Table entries give the volume per atom and density for 17 crystals of three elements. These values come from MACE-MPA-0 calculations carried out in MACE 0.3.16. The mean atomic mass is not a calculated result. It follows directly from the chemical formula.

<table>
<tr><th>crystal</th><th>volume per atom (Å³)</th><th>mean atomic mass (u)</th><th>density (g/cm³)</th></tr>
<tr><td>Ta5NbC6 (P-6)</td><td>12.3</td><td>89.14</td><td>12.029</td></tr>
<tr><td>CrMo7N8 (Pmm2)</td><td>9.8</td><td>52.23</td><td>8.896</td></tr>
<tr><td>Ni3PdSi2 (P-3m1)</td><td>11.8</td><td>56.44</td><td>7.920</td></tr>
<tr><td>Ta2CoO6 (C2/m)</td><td>12.7</td><td>57.43</td><td>7.522</td></tr>
<tr><td>TaNbSi4 (P2)</td><td>14.6</td><td>64.37</td><td>7.339</td></tr>
<tr><td>CuWO4 (P-1)</td><td>11.9</td><td>51.90</td><td>7.247</td></tr>
<tr><td>NaAuTe (P6_3/mmc)</td><td>28.0</td><td>115.85</td><td>6.863</td></tr>
<tr><td>Zn4PbSe5 (I4/mmm)</td><td>21.8</td><td>86.36</td><td>6.577</td></tr>
<tr><td>ScIn3O6 (Pc)</td><td>12.5</td><td>48.54</td><td>6.448</td></tr>
<tr><td>Ba2TiO4 (I4/mmm)</td><td>15.7</td><td>55.22</td><td>5.822</td></tr>
<tr><td>Zn2GaSi (Heusler)</td><td>16.8</td><td>57.14</td><td>5.641</td></tr>
<tr><td>GaInAs2 (I-42d)</td><td>26.7</td><td>83.60</td><td>5.202</td></tr>
<tr><td>Ca3Zn4As4 (Immm)</td><td>21.2</td><td>61.95</td><td>4.853</td></tr>
<tr><td>Sr4Te3Se (Pm-3m)</td><td>36.4</td><td>101.53</td><td>4.638</td></tr>
<tr><td>ZrTi3O8 (P2/m)</td><td>11.3</td><td>30.23</td><td>4.437</td></tr>
<tr><td>Si4SnC5 (I-4)</td><td>11.5</td><td>29.11</td><td>4.196</td></tr>
<tr><td>CaVO3 (cubic perovskite)</td><td>11.5</td><td>27.80</td><td>4.019</td></tr>
</table>

The volume per atom ranges from 9.8 Å³ for CrMo7N8 to 36.4 Å³ for Sr4Te3Se. Where the mean atomic mass is higher, the volume per atom is mostly larger too. Ta5NbC6 and Zn2GaSi run against this tendency. Ta5NbC6 has the higher mean atomic mass (89.14 u against 57.14 u), yet its volume per atom is smaller (12.3 Å³ against 16.8 Å³).